### Screening films that contain selenium by ionisation energy, mean nearest-neighbour distance, minimum direct gap and surface energy

The ionisation energy, mean nearest-neighbour distance, minimum direct gap and surface energy shown below for 15 films that contain selenium were calculated with PBEsol, with every run done in the unnamed code.

| crystal | crystal structure | film | ionisation energy (eV) | mean nearest-neighbour distance (Å) | minimum direct gap (eV) | surface energy (J/m²) |
|---|---|---|---|---|---|---|
| Mg5Se2S3(010) | Cm | 4.1 Å | 6.6 | 2.3883 | 3.3 | 0.5 |
| Zn4SeS3(11-20) | P3m1 | 3.8 Å | 6.2 | 2.2534 | 3.0 | 0.4 |
| MgCdSeS(11-20) | P3m1 | 16.7 Å | 6.2 | 2.4750 | 2.0 | 0.4 |
| Mg2Zn2SeS3(11-20) | P3m1 | 5.9 Å | 5.9 | 2.3287 | 2.6 | 0.5 |
| MgZn4SeS4(11-20) | R3m | 5.8 Å | 5.9 | 2.2934 | 2.4 | 0.5 |
| Zn4TeSe2S(11-20) | P3m1 | 6.0 Å | 5.7 | 2.3676 | 2.2 | 0.3 |
| ZnBe2CdTe3Se(010) | Cm | 4.1 Å | 5.6 | 2.3335 | 2.6 | 0.3 |
| ZnHgSeS(11-20) | P3m1 | 10.1 Å | 5.5 | 2.4001 | 1.0 | 0.2 |
| Hg3SeS2(010) | Cm | 12.6 Å | 5.4 | 2.5120 | 0.3 | 0.2 |
| ZnAl4As4Se(11-20) | R3m | 6.0 Å | 5.3 | 2.4165 | 0.4 | 0.8 |
| ZnHg4Te4Se(11-20) | R3m | 9.0 Å | 5.0 | 2.6665 | 0.7 | 0.2 |
| NaLiAl2Se4(100) | C222_1 | 9.1 Å | 4.9 | 2.4848 | 1.2 | 0.9 |
| PbSe(110) | rock salt | 13.1 Å | 4.7 | 2.8845 | 0.8 | 0.4 |
| Ge4Sn2Te3Se3(010) | Cm | 12.5 Å | 4.6 | 2.6889 | 0.6 | 0.3 |
| Pb5Te2Se2S(010) | R3m | 6.6 Å | 4.6 | 2.7977 | 0.7 | 0.5 |

Crystals with a higher ionisation energy tend to have a smaller mean nearest-neighbour distance, though not without exceptions. MgCdSeS(11-20) goes against the trend when set beside ZnBe2CdTe3Se(010). Its ionisation energy is higher, 6.2 eV against 5.6 eV, while its mean nearest-neighbour distance is larger, 2.4750 Å against 2.3335 Å. At the two ends of the mean nearest-neighbour distance range stand PbSe(110), at the top with 2.8845 Å, and Zn4SeS3(11-20), at the bottom with 2.2534 Å.